### Elemental crystals: mean nearest-neighbour distance, density and elastic constant C12

We report the mean nearest-neighbour distance, density and elastic constant C12 of 13 elemental crystals. The values were obtained from r2SCAN calculations in VASP.

| crystal | mean nearest-neighbour distance (Å) | density (g/cm³) | C12 (GPa) |
|---|---|---|---|
| Tc (fcc) | 2.72 | 11.4 | 255 |
| Ga (fcc) | 2.93 | 6.5 | 59 |
| Y (fcc) | 3.61 | 4.5 | 32 |
| Mg (fcc) | 3.17 | 1.8 | 36 |
| Au (fcc) | 2.92 | 18.6 | 149 |
| Fe (hcp) | 2.38 | 9.4 | 195 |
| Ag (P6_3/mmc) | 2.90 | 10.3 | 91 |
| Zr (bcc) | 3.10 | 6.6 | 94 |
| Sr (bcc) | 4.17 | 2.6 | 10 |
| Cu (hcp) | 2.53 | 9.2 | 138 |
| Sb (Pm-3m) | 3.09 | 6.9 | 19 |
| In (Pm-3m) | 3.04 | 6.7 | 16 |
| Hf (fcc) | 3.16 | 13.3 | 86 |

Of all crystals listed, Au has the highest density (18.6 g/cm³), while Mg has the lowest density (1.8 g/cm³). In most cases, the crystals with the higher elastic constant C12 also have the higher density. Ga and Sb run against this tendency. Ga has the higher elastic constant C12 of the two (59 GPa against 19 GPa), yet its density is lower (6.5 g/cm³ against 6.9 g/cm³).